### Calculated formation energy, band gap and lattice parameter a of crystals of space group P-6m2 that contain selenium

This table summarizes formation energy, band gap and lattice parameter a of 6 crystals of space group P-6m2 that contain selenium, as computed at the r2SCAN+D4 level with the unnamed plane-wave code.

| crystal | formation energy (eV/atom) | band gap (eV) | a (Å) |
|---|---|---|---|
| In2SeS | -0.708 | 0.99 | 3.95 |
| Ga2TeSe | -0.519 | 0.67 | 3.92 |
| Al2TeSe | -0.599 | 1.28 | 3.92 |
| GaInSeS | -0.689 | 1.16 | 3.80 |
| Ga2SeS | -0.746 | 1.68 | 3.67 |
| Al2SeS | -0.932 | 1.61 | 3.65 |

Among all entries, In2SeS has the largest lattice parameter a at 3.95 Å, while Al2SeS has the smallest at 3.65 Å. Where the lattice parameter a is larger, the band gap is usually smaller. An exception is In2SeS, whose lattice parameter a of 3.95 Å exceeds that of Ga2TeSe (3.92 Å), yet whose band gap (0.99 eV) is larger than that of Ga2TeSe (0.67 eV). Down the group in the series Al2SeS 3.65 Å, Ga2SeS 3.67 Å, In2SeS 3.95 Å, lattice parameter a rises at each step.